Fermi velocity and density of states near the Fermi level for a set of crystals that contain tantalum

For 9 crystals that contain tantalum, the Fermi velocity and density of states near the Fermi level were calculated with LAK, using VASP, and are collected in the table below. The crystal structures were relaxed beforehand with r2SCAN. The mean atomic mass is simply worked out from the formula, not obtained from the calculations.

| crystal | mean atomic mass (u) | mean Fermi velocity (×10⁵ m/s) | DOS within 0.2 eV of the Fermi level (states/eV per atom) |
|---|---|---|---|
| TiTaSiC (R3m) | 67.2 | 4.84 | 0.5 |
| TaMoSiC (R3m) | 79.2 | 4.01 | 0.8 |
| ZrTaSi2 (Pmmm) | 82.1 | 6.26 | 0.5 |
| TiTaRu2 (P4/mmm) | 107.7 | 3.31 | 0.6 |
| Ta2AlGe (Immm) | 115.4 | 6.27 | 0.4 |
| Ta2Cl (C2/m) | 132.4 | 4.10 | 0.7 |
| Hf2TaC (Imm2) | 137.5 | 2.66 | 0.8 |
| Ta2Br (C2/m) | 147.3 | 3.93 | 0.7 |
| Ta2I (C2/m) | 162.9 | 4.00 | 0.8 |

The highest Fermi velocity belongs to Ta2AlGe, at 6.27 ×10⁵ m/s. The lowest Fermi velocity belongs to Hf2TaC, at 2.66 ×10⁵ m/s. There is a general trend in the table. When the Fermi velocity is higher, the density of states near the Fermi level is in most cases lower. Not every pair follows the tendency. TaMoSiC has the higher Fermi velocity (4.01 ×10⁵ m/s, compared with 3.31 ×10⁵ m/s for TiTaRu2), yet its density of states near the Fermi level is higher (0.8 states/eV per atom, compared with 0.6 states/eV per atom). Along the series Ta2Cl 4.10 ×10⁵ m/s, Ta2Br 3.93 ×10⁵ m/s, Ta2I 4.00 ×10⁵ m/s, where one element moves down its group, the Fermi velocity does not change in one direction throughout.